Calculated minimum direct gaps of crystals of space group P-3m1

For 7 crystals of space group P-3m1, the minimum direct gaps were calculated in GPAW 26.7.0 at the GLLB-SC level and are listed below. Relaxation of the crystal structures had been carried out with PBE+D3(BJ) beforehand. No calculation is behind the mean atomic mass. It is fixed by the formula.

```
crystal   mean atomic mass (u)  minimum direct gap (eV)
MoTeSe                   100.8                    1.437
HfSnO4                    60.2                    4.508
HfSeS                     96.5                    2.335
ZrMo2O8                   37.4                    5.543
ZnCd2Cl6                  55.9                    6.049
PtSn2S6                   69.4                    1.999
Sn2Se3S                   84.4                    1.427
```

At the top of the minimum direct gap range sits ZnCd2Cl6 with 6.049 eV. At the bottom is Sn2Se3S with 1.427 eV. Mean atomic mass and minimum direct gap tend to move in opposite directions here, with some exceptions. Against the tendency, MoTeSe shows a higher mean atomic mass than Sn2Se3S (100.8 u vs. 84.4 u), while its minimum direct gap is larger (1.437 eV vs. 1.427 eV). Averaged over the 3 crystals that contain selenium, the minimum direct gap is 1.733 eV, against 4.525 eV for the rest.